## The band gap, density of states near the Fermi level and mean nearest-neighbour distance of crystals of three elements

This table covers 14 crystals of three elements. Their band gap, density of states near the Fermi level and mean nearest-neighbour distance were obtained from calculations with revPBE in Quantum ESPRESSO.

| crystal | structure | band gap (eV) | DOS within 0.2 eV of the Fermi level (states/eV per atom) | mean nearest-neighbour distance (Å) |
|---|---|---|---|---|
| SrSnS3 | Amm2 | 0.000 | 0.28 | 2.7109 |
| GeSn2C | P-4m2 | 0.000 | 0.18 | 2.3974 |
| NbWC | P4/nmm | 0.000 | 0.51 | 2.1120 |
| HfTaC2 | P4/mmm | 0.000 | 0.27 | 2.2772 |
| BaRh2P2 | I4/mmm | 0.000 | 0.76 | 2.5809 |
| SrRh2P2 | I4/mmm | 0.000 | 0.71 | 2.5574 |
| Zn2AlPd | F-43m | 0.000 | 0.21 | 2.6883 |
| CoNi2Si6 | I4/mmm | 0.000 | 0.17 | 2.3329 |
| MnAuSb | half-Heusler | 0.000 | 0.43 | 2.8205 |
| Hf3P2S3 | P-62m | 0.000 | 0.14 | 2.5730 |
| MnNiSb | half-Heusler | 0.000 | 0.29 | 2.5869 |
| VAlB4 | Pmmm | 0.000 | 0.33 | 1.9278 |
| TiTaCu2 | Pmmm | 0.000 | 1.04 | 2.7334 |
| HfNbC2 | P4/mmm | 0.000 | 0.30 | 2.2814 |

The density of states near the Fermi level does not follow the mean nearest-neighbour distance in any evident manner here. The mean nearest-neighbour distance hardly distinguishes BaRh2P2 from Hf3P2S3, at 2.5809 Å and 2.5730 Å, whereas the density of states near the Fermi level differs clearly: 0.76 states/eV per atom against 0.14 states/eV per atom. Among the crystals listed, MnAuSb has the largest mean nearest-neighbour distance, at 2.8205 Å, and VAlB4 the smallest mean nearest-neighbour distance, at 1.9278 Å.

The band gaps from revPBE are, as a rule, lower than measured band gaps.